The numbers below are calculated, not measured. They give volumes per atom for 18 crystals of space group P6/mmm, from PBE runs in VASP 6.6.1. I didn't calculate the mean atomic mass. It's taken from the formula of each crystal.

| crystal | mean atomic mass (u) | volume per atom (Å³) |
|---|---|---|
| PtB2 | 72 | 9.82 |
| TiSi5 | 31 | 14.51 |
| Ta2AlN2 | 83 | 15.63 |
| NbRe2 | 155 | 16.21 |
| Sc2Re | 92 | 18.31 |
| CsAg3O2 | 81 | 18.41 |
| Ta2Si2O | 87 | 18.54 |
| Al2W2O | 88 | 19.49 |
| Si6As | 35 | 19.67 |
| CdIr | 152 | 20.04 |
| Sb2O | 87 | 20.56 |
| AgCl | 72 | 22.63 |
| Na2PS | 27 | 22.79 |
| KNi2 | 52 | 22.88 |
| Nb2Sb3F | 95 | 24.06 |
| LaPSe4 | 81 | 24.47 |
| Ho3RuP | 125 | 28.63 |
| InSb | 118 | 31.75 |

Sorting by volume per atom doesn't put the mean atomic masses in any clear order. Of these crystals, 3 contain antimony. Their mean volume per atom is 25.46 Å³, against 19.47 Å³ for the rest.